### Worked example: net spin moment per atom, degree of spin polarisation near the Fermi level and density of states near the Fermi level for crystals that contain iron

Below are 7 crystals that contain iron. Their net spin moment per atom, degree of spin polarisation near the Fermi level and density of states near the Fermi level were computed at the BLYP level with SIESTA. The geometries used here come from an earlier relaxation with PBEsol.

\begin{tabular}{lrrr}
\hline
crystal & net moment per atom (μB) & degree of spin polarisation (\%) & DOS within 0.2 eV of the Fermi level (states/eV per atom) \\
\hline
Fe2CoNi (P4/mmm) & 1.941 & 76.72 & 1.2 \\
CaZrFe2O6 (R32) & 0.579 & 70.73 & 0.5 \\
NbFeCo3Cu3 (P-4m2) & 0.565 & 63.41 & 0.6 \\
FeCo (P4/mmm) & 1.974 & 48.81 & 1.1 \\
FeCo2NiB2 (Fmm2) & 0.673 & 48.47 & 1.0 \\
FeCo2NiB2 (Cm) & 0.625 & 46.02 & 1.0 \\
Ca2FeNiO6 (P4/mmm) & 0.367 & 36.01 & 0.5 \\
\hline
\end{tabular}

The largest net spin moment per atom in the table belongs to FeCo, at 1.974 μB. The smallest belongs to Ca2FeNiO6, at 0.367 μB. A tendency appears when we sort by the density of states near the Fermi level. As the density of states near the Fermi level becomes higher, the net spin moment per atom mostly becomes larger. Fe2CoNi and FeCo run against this tendency. Although Fe2CoNi has the higher density of states near the Fermi level (1.2 states/eV per atom, compared with 1.1 states/eV per atom for FeCo), its net spin moment per atom of 1.941 μB is smaller than the 1.974 μB of FeCo.